Density and volume per atom for a set of crystals that contain tungsten

We calculated the density and volume per atom of 15 crystals that contain tungsten with r2SCAN. The runs were done in VASP. The table shows the results. The mean atomic mass comes from the formula, not from the calculations.

| crystal | structure | density (g/cm³) | volume per atom (Å³) | mean atomic mass (u) |
|---|---|---|---|---|
| CrW4 | R-3m | 17.5 | 14.94 | 157 |
| NbW4Mo2 | Cm | 15.0 | 16.12 | 146 |
| W3Si | P4_2/nbc | 16.1 | 14.99 | 145 |
| W2MoSn6 | C222 | 11.1 | 19.48 | 131 |
| W3Mo5 | P2/m | 13.6 | 15.79 | 129 |
| Ru2W | cubic Laves | 14.6 | 14.63 | 129 |
| Nb3Al2W3 | R32 | 11.2 | 16.32 | 111 |
| WMoC | Pca2_1 | 13.0 | 12.47 | 97 |
| TaWC2 | C2/m | 14.9 | 10.82 | 97 |
| TiWN | Cm | 11.3 | 12.08 | 82 |
| WMoN2 | Amm2 | 12.5 | 10.22 | 77 |
| NbWMo2Si2C2 | P3m1 | 8.8 | 12.88 | 69 |
| ZrTi2W3N6 | P3m1 | 11.0 | 10.30 | 69 |
| Ti3Nb2W3N8 | P3m1 | 10.1 | 10.19 | 62 |
| WMoSO3 | Amm2 | 7.8 | 12.75 | 60 |

The volume per atom is largest for W2MoSn6 (19.48 Å³) and smallest for Ti3Nb2W3N8 (10.19 Å³). The mean atomic mass and the volume per atom tend to rise together. A higher mean atomic mass mostly goes with a larger volume per atom. One exception is CrW4. It has a higher mean atomic mass than Nb3Al2W3 (157 u against 111 u), but a smaller volume per atom (14.94 Å³ against 16.32 Å³). TaWC2 and NbWMo2Si2C2 are another exception. TaWC2 has the higher mean atomic mass (97 u against 69 u), but its volume per atom is smaller: 10.82 Å³ against 12.88 Å³. W2MoSn6 and Ru2W have nearly the same mean atomic mass, 131 u and 129 u. Their volume per atom differs clearly: 19.48 Å³ against 14.63 Å³.

Not every crystal in this list may be possible to make. The calculations do not decide this. Some exist only on paper.